### Table of density of states near the Fermi level and Fermi velocity for crystals of space group I4/mmm

Listed below are 11 crystals of space group I4/mmm. Their density of states near the Fermi level and Fermi velocity were calculated in GPAW with r2SCAN. Mean atomic mass: from the formula, not from the calculations.

```
crystal	mean atomic mass (u)	DOS within 0.2 eV of the Fermi level (states/eV per atom)	mean Fermi velocity (×10⁵ m/s)
CsO2	54.97	2.308	0.93
Mn2Al	45.62	0.895	2.28
Al3W	66.20	0.634	4.12
W2Mo	154.54	0.475	7.39
Ge	72.63	0.426	17.10
NbP2	51.62	0.385	8.66
Zn3Sn	78.71	0.320	14.69
MgCu2	50.47	0.318	10.40
Cu	63.55	0.292	11.36
Zn3Bi	101.28	0.290	13.72
LiAu3	149.46	0.219	11.51
```

Crystals with a higher Fermi velocity mostly have a lower density of states near the Fermi level. Ge and Cu go against this. Ge has the higher Fermi velocity (17.10 ×10⁵ m/s against 11.36 ×10⁵ m/s) but a higher density of states near the Fermi level (0.426 states/eV per atom against 0.292 states/eV per atom). The highest density of states near the Fermi level belongs to CsO2 at 2.308 states/eV per atom, the lowest density of states near the Fermi level to LiAu3 at 0.219 states/eV per atom.